**Calculated band gap, mean nearest-neighbour distance and density for crystals that contain fluorine**

Using the unnamed code with r2SCAN, I calculated the band gap, mean nearest-neighbour distance and density of 15 crystals that contain fluorine, as listed below. The mean atomic mass did not need a calculation and simply followed from the chemical formula.

| crystal | structure | mean atomic mass (u) | band gap (eV) | mean nearest-neighbour distance (Å) | density (g/cm³) |
|---|---|---|---|---|---|
| SrHgF3 | R3c | 69 | 0.0 | 2.4352 | 6.10 |
| Cr2GeO4F2 | Pnma | 31 | 2.4 | 1.8311 | 4.69 |
| ScZn2Te3F | P-6m2 | 83 | 0.2 | 2.6734 | 6.42 |
| ZnAgF3 | cubic perovskite | 46 | 2.0 | 2.1573 | 6.04 |
| BaAlGeF | P4/nmm | 64 | 0.0 | 2.6190 | 4.81 |
| FeF2 | rutile | 31 | 1.3 | 1.9771 | 4.33 |
| SrReF6 | R-3m | 48 | 2.6 | 2.0442 | 5.95 |
| Y2ScInF12 | I-42m | 35 | 6.4 | 2.0734 | 3.11 |
| Cs2RbInF6 | Fm-3m | 58 | 6.4 | 2.3918 | 4.55 |
| GaInF6 | R-3 | 37 | 5.5 | 1.9129 | 4.77 |
| CsRbF2 | P4/mmm | 64 | 5.9 | 2.9206 | 4.26 |
| ZnF2 | fluorite | 34 | 4.3 | 2.1588 | 5.54 |
| LaOF | P4/nmm | 58 | 4.7 | 2.3848 | 6.04 |
| BaMgF4 | Cmc2_1 | 40 | 8.0 | 2.0773 | 4.54 |
| KF | rock salt | 29 | 6.9 | 2.6591 | 2.57 |

The lowest density belonged to KF (2.57 g/cm³) and the highest density to ScZn2Te3F (6.42 g/cm³). The density and the band gap tended to move in opposite directions: where the density was higher, the band gap was mostly smaller. One exception was LaOF: its density was higher than that of FeF2 (6.04 g/cm³ against 4.33 g/cm³), yet its band gap was larger (4.7 eV against 1.3 eV). SrHgF3 and LaOF had nearly the same density (6.10 g/cm³ and 6.04 g/cm³) but clearly different band gap: 0.0 eV against 4.7 eV.